Mean nearest-neighbour distances of crystals that contain zirconium: calculated values

The following table presents the mean nearest-neighbour distances of 18 crystals that contain zirconium, as calculated with PBE using SIESTA. Unlike the other quantities, the mean atomic mass is determined by the formula alone and was not calculated.

```
crystal              mean nearest-neighbour distance (Å)  mean atomic mass (u)
ZrHfTi2O8 (I-4m2)                                   1.86                  41.1
Zr3GeO8 (I-42m)                                     1.97                  39.5
ZrO2 (Pca2_1)                                       2.08                  41.1
Zr3HfO8 (Cmmm)                                      2.11                  48.3
ZrTi3N4 (P4/mmm)                                    2.11                  36.4
Ca2ZrPtO6 (C2/m)                                    2.12                  46.2
ZrTiPb2O6 (I4/m)                                    2.14                  64.9
Zr2HfTiN4 (Cmmm)                                    2.25                  58.1
ZrNbN2 (P4/mmm)                                     2.26                  53.0
Rb2Zr2Au2PN3 (Fmm2)                                 2.26                  82.0
BaSr2Zr3O9 (Cmmm)                                   2.26                  48.7
Ba2ZrHfO6 (P4/mmm)                                  2.28                  64.0
Cs2Zr2Au2PN3 (Fmm2)                                 2.29                  91.5
ZrB (rock salt)                                     2.45                  51.0
ZrSi4Ge5 (Imm2)                                     2.47                  56.7
Zr4CdSnC2 (P-6m2)                                   2.52                  77.5
ZrWSi4 (F222)                                       2.56                  64.6
CaZrSi2Ge2 (Imm2)                                   2.61                  55.5
```

The table shows a tendency for the mean atomic mass to increase along with the mean nearest-neighbour distance, such that crystals with a larger mean nearest-neighbour distance mostly have a higher mean atomic mass. One deviation concerns ZrB and ZrTiPb2O6. The mean nearest-neighbour distance is larger for ZrB, at 2.45 Å against 2.14 Å, but the mean atomic mass of ZrB, 51.0 u, is lower than that of ZrTiPb2O6, 64.9 u. The mean nearest-neighbour distance ranges from 1.86 Å for ZrHfTi2O8 to 2.61 Å for CaZrSi2Ge2. Ba2ZrHfO6 and Cs2Zr2Au2PN3 have nearly the same mean nearest-neighbour distance, 2.28 Å and 2.29 Å, yet their mean atomic masses differ clearly, at 64.0 u and 91.5 u.